This section collects band gap and ionisation energy for 6 films with (110) faces. All values are my own MS2 results from GPAW 26.7.0. The crystal structures were relaxed beforehand with r2SCAN.

| crystal | crystal structure | film | band gap (eV) | ionisation energy (eV) |
|---|---|---|---|---|
| AlN(110) | zinc blende | 7.7 Å | 2.6 | 5.50 |
| Li2Se(110) | antifluorite | 17.0 Å | 3.6 | 5.40 |
| TiRhAs(110) | half-Heusler | 4.1 Å | 0.4 | 4.22 |
| LiGaSe2(110) | I-42d | 10.4 Å | 2.8 | 6.24 |
| LiCl(110) | rock salt | 3.6 Å | 5.8 | 7.27 |
| SnC(110) | zinc blende | 10.8 Å, H-capped | 1.7 | 4.63 |

On the whole, the band gap rises with the ionisation energy, though not for every pair. The tendency does not hold for AlN(110) and Li2Se(110). Although AlN(110) has the higher ionisation energy, 5.50 eV compared with 5.40 eV, its band gap of 2.6 eV is smaller than the 3.6 eV of Li2Se(110).

The ionisation energy ranges from 4.22 eV for TiRhAs(110) to 7.27 eV for LiCl(110). I find a mean ionisation energy of 6.30 eV for the 3 crystals that contain lithium and of 4.78 eV for the remainder.